## Computed density and volume per atom for crystals that contain germanium

Below are 19 crystals that contain germanium with their density and volume per atom, calculated with HSE06 using VASP 6.6.1. Mean atomic masses were taken from the formulas rather than calculated.

| crystal | mean atomic mass (u) | density (g/cm³) | volume per atom (Å³) |
|---|---|---|---|
| MgGeBi2 (I-42d) | 129 | 6.2 | 34.2 |
| GeSnTe2 (Pm) | 112 | 6.1 | 30.6 |
| Ge3PbTe4 (Pm) | 117 | 6.6 | 29.6 |
| Ge2Bi2Se5 (Cm) | 106 | 6.3 | 28.0 |
| GeSn2 (fluorite) | 103 | 6.2 | 27.7 |
| GeS2 (P4_12_12) | 46 | 3.1 | 24.3 |
| CdGeAsP (Cc) | 73 | 5.1 | 23.8 |
| SiGe (wurtzite) | 50 | 3.9 | 21.3 |
| SiGe (P-6m2) | 50 | 3.9 | 21.3 |
| Ca6SiGeO2 (P4/mmm) | 37 | 3.0 | 21.0 |
| CdCu2GeS4 (Aem2) | 55 | 4.5 | 20.2 |
| CdCu2GeS4 (P1) | 55 | 4.5 | 20.1 |
| GeO2 (P1) | 35 | 2.9 | 19.8 |
| BeGeAs2 (I-42d) | 58 | 4.9 | 19.7 |
| ZnCu2GeS4 (Aem2) | 49 | 4.3 | 18.9 |
| ZnCu2GeS4 (I-42m) | 49 | 4.3 | 18.8 |
| SiGeO4 (P2_1) | 27 | 3.0 | 15.4 |
| CdGeN2 (I-42d) | 53 | 6.8 | 13.0 |
| Ge3N4 (P6_3/m) | 39 | 5.3 | 12.3 |

The largest volume per atom belongs to MgGeBi2 (34.2 Å³), the smallest volume per atom to Ge3N4 (12.3 Å³). As a rule, a larger volume per atom comes with a higher mean atomic mass here, with some exceptions. GeS2 and BeGeAs2 are an exception. GeS2 has a larger volume per atom than BeGeAs2 (24.3 Å³ and 19.7 Å³), but a lower mean atomic mass (46 u and 58 u). Ca6SiGeO2 and CdGeN2 break the pattern too. With 21.0 Å³, Ca6SiGeO2 has the larger volume per atom of the two, while CdGeN2 has 13.0 Å³. Even so, Ca6SiGeO2 has the lower mean atomic mass: 37 u, compared with 53 u for CdGeN2.